# Computed densities of states near the Fermi level of crystals of space group Cm

For 8 crystals of space group Cm, densities of states near the Fermi level were calculated with LDA in SIESTA 5.4.2 and are tabulated below. Geometries come from an earlier relaxation with r2SCAN. Unlike the other columns, the mean atomic mass is fixed by the formula alone.

\begin{tabular}{lrr}
\hline
crystal & mean atomic mass (u) & DOS within 0.2 eV of the Fermi level (states/eV per atom) \\
\hline
SiSn & 73.4 & 0.06 \\
VSb3N5 & 54.0 & 0.25 \\
TaW2Si4Ge2 & 89.6 & 0.28 \\
Ta3VN5 & 73.8 & 0.29 \\
Al2Co4Si3Ge & 44.7 & 0.30 \\
VW3N5 & 74.7 & 0.46 \\
Hf5Se3S & 129.0 & 0.47 \\
CrFeCo2N4 & 35.2 & 0.72 \\
\hline
\end{tabular}

Here the mean atomic mass does not follow the density of states near the Fermi level in any evident way. Averaged over the 3 crystals that contain silicon, the density of states near the Fermi level is 0.21 states/eV per atom. The remaining crystals average 0.44 states/eV per atom.

Such calculations do not show whether all of these crystals can be made, and some exist only on paper.